**Density of states near the Fermi level, maximum atomic spin moment and work function across films that contain cobalt**

Below you'll find 10 films that contain cobalt with their density of states near the Fermi level, maximum atomic spin moment and work function. These are calculated values. The method was LDA, run in VASP. The crystal structures had been relaxed beforehand with PBE, a different method from the one used here.

```
crystal        crystal structure                    film  DOS within 0.2 eV of the Fermi level (states/eV per atom)  max. spin moment of an atom (μB)  work function (eV)
CaCo2As2(101)             I4/mmm                   7.5 Å                                                      0.643                              0.00                 4.7
Fe3CoNi(0001)                  –  8 Å, Ni at the surface                                                      0.989                              2.70                 4.7
Al2GaCo3(100)                  –  8 Å, Ga at the surface                                                      1.112                              1.08                 4.8
CoRh(11-20)              WC type                   8.0 Å                                                      1.760                              1.94                 4.8
FeCoB2(010)               Pmc2_1                  11.8 Å                                                      0.841                              1.99                 5.0
Fe3Co(010)                  Cmmm                   4.0 Å                                                      1.140                              2.61                 5.1
MnFeCoPt(110)               P4mm                   8.2 Å                                                      0.835                              3.77                 5.1
FeCo(110)              CsCl type                  12.1 Å                                                      0.828                              2.79                 5.1
FeCoPd2(110)                Pmmm                   8.7 Å                                                      1.113                              2.99                 5.3
Fe2CoPt(010)                Immm                   4.3 Å                                                      1.138                              2.88                 5.4
```

The maximum atomic spin moment ranges from 0.00 μB for CaCo2As2(101) to 3.77 μB for MnFeCoPt(110). Crystals with a larger work function mostly have a larger maximum atomic spin moment as well. It is a tendency, not a strict rule. Al2GaCo3(100) and Fe3CoNi(0001) go against this. Al2GaCo3(100) has the larger work function, 4.8 eV against 4.7 eV. Yet its maximum atomic spin moment is smaller, 1.08 μB against 2.70 μB. Fe2CoPt(010) and MnFeCoPt(110) also go against the tendency. With 5.4 eV against 5.1 eV, Fe2CoPt(010) has the larger work function. Its maximum atomic spin moment of 2.88 μB is still smaller than the 3.77 μB of MnFeCoPt(110). The mean maximum atomic spin moment is 2.82 μB for the 7 crystals that contain iron. It is 1.01 μB for all others.